**Table of band gap, volume per atom and Debye temperature for crystals that contain oxygen**

For 8 crystals that contain oxygen, the table gives the band gap, volume per atom and Debye temperature as calculated with r2SCAN+D3(BJ) in the unnamed code.

```
crystal,structure,band gap (eV),volume per atom (Å³),elastic Debye temperature (K)
Lu2O3,R-3,4.281,14.27,393
GaInCu2O4,P-3m1,0.841,12.14,394
Y2O3,Ia-3,4.706,14.82,491
Sc3ZnGaCdO8,R3m,3.327,11.95,518
HfGeO4,Cmmm,2.294,10.89,590
TiO2,I4_1/amd,2.522,11.31,596
TiCd2SiO6,Fm-3m,1.187,10.05,641
Ba2TiSiO6,Fm-3m,2.648,11.62,658
```

The Debye temperature and the volume per atom tend to move in opposite directions across the table. A counterexample is Ba2TiSiO6, whose Debye temperature of 658 K is higher than the 590 K of HfGeO4, while its volume per atom, 11.62 Å³, is larger than the 10.89 Å³ found for HfGeO4.

The Debye temperature of Ba2TiSiO6, 658 K, is the highest in the table, and that of Lu2O3, 393 K, is the lowest. Averaged over the 3 crystals that contain titanium, the Debye temperature is 632 K, against 477 K for the rest. Such calculations leave open whether each crystal here can actually be made, and a few are known only on paper.